**Crystals of the WC type: calculated Fermi velocity and lattice parameter c**

This table collects the calculated Fermi velocity and lattice parameter c of 10 crystals of the WC type. SIESTA 5.4.2 serves for all calculations, which use AM05.

| crystal | mean Fermi velocity (×10⁵ m/s) | c (Å) |
|---|---|---|
| TiCo | 2.224 | 3.7945 |
| AgPt | 8.692 | 4.7505 |
| TiNi | 2.193 | 4.0357 |
| TiCu | 2.960 | 4.5161 |
| TiS | 2.168 | 3.2013 |
| GeS | 7.066 | 3.5250 |
| NbP | 3.178 | 3.3219 |
| ZrHf | 3.084 | 5.0685 |
| MoN | 6.399 | 2.8278 |
| WSi | 4.876 | 3.5248 |

The entries do not reveal a consistent dependence of the lattice parameter c on the Fermi velocity. For the 4 entries that contain titanium, the average Fermi velocity comes to 2.386 ×10⁵ m/s, while the remaining entries average 5.549 ×10⁵ m/s. With 8.692 ×10⁵ m/s, AgPt reaches the highest Fermi velocity of the set. TiS marks the other end with 2.168 ×10⁵ m/s.